## Table of volume per atom and band gap: crystals that contain barium

For 7 crystals that contain barium I calculated the volume per atom and band gap with LDA, using VASP. The results are in the table. Mean atomic mass is taken from the formula and is not an output of the runs.

\begin{tabular}{lrrrr}
\hline
crystal & structure & volume per atom (Å³) & mean atomic mass (u) & band gap (eV) \\
\hline
BaHfPt2 & Amm2 & 24.488 & 176.5 & 0.000 \\
BaSrZrPbO6 & Pmmm & 14.509 & 61.9 & 1.903 \\
BaSnO3 & R-3 & 15.612 & 60.8 & 2.922 \\
Ba3NaSbO6 & R-3c & 16.062 & 59.3 & 3.074 \\
BaCaZr2O6 & Amm2 & 14.047 & 45.6 & 3.326 \\
BaNaZr2O6 & P4/mmm & 14.112 & 43.9 & 0.000 \\
BaTiV2O8 & I-4m2 & 13.033 & 34.6 & 1.444 \\
\hline
\end{tabular}

BaHfPt2 has the largest volume per atom in the table, 24.488 Å³, and BaTiV2O8 has the smallest volume per atom, 13.033 Å³. On the whole, the volume per atom is larger where the mean atomic mass is higher. One pair that does not fit is BaSrZrPbO6 (mean atomic mass 61.9 u, volume per atom 14.509 Å³) and Ba3NaSbO6 (mean atomic mass 59.3 u, volume per atom 16.062 Å³). The mean atomic mass of BaSrZrPbO6 is higher, and still its volume per atom is smaller.